Effective hole mass and lattice parameter a for a set of crystals of space group Pm-3m

We consider 12 crystals of space group Pm-3m. Their effective hole mass and lattice parameter a, given in the table, are results of r2SCAN calculations carried out in GPAW.

| crystal | hole mass (mₑ) | a (Å) |
|---|---|---|
| Na3LiH4 | 1.07 | 4.64 |
| Li12BiSb3 | 0.28 | 6.60 |
| Cs3RbH4 | 0.69 | 6.30 |
| Na4Br3F | 1.45 | 5.74 |
| Na4Br3Cl | 1.11 | 5.87 |
| K3IO | 1.42 | 5.29 |
| Li12Bi3Sb | 0.25 | 6.68 |
| Ca3ZnO4 | 1.08 | 4.69 |
| Sr3AsBr3 | 0.42 | 6.26 |
| Li4BrCl3 | 1.10 | 5.22 |
| Sr4SeS3 | 0.54 | 6.11 |
| CsRb3H4 | 0.86 | 6.12 |

In most cases, the crystals whose lattice parameter a is larger are those whose effective hole mass is smaller. The tendency does not hold in every case. Compare Na4Br3F and Na3LiH4: the former has the larger lattice parameter a (5.74 Å against 4.64 Å), but its effective hole mass is larger (1.45 mₑ against 1.07 mₑ). A further exception should be recorded. Of Na4Br3Cl and Ca3ZnO4, it is Na4Br3Cl that has the larger lattice parameter a (5.87 Å, compared with 4.69 Å for Ca3ZnO4). Nevertheless, its effective hole mass is larger, with 1.11 mₑ for Na4Br3Cl and 1.08 mₑ for Ca3ZnO4. Of the crystals in the table, Na4Br3F has the largest effective hole mass, at 1.45 mₑ, and Li12Bi3Sb the smallest, at 0.25 mₑ.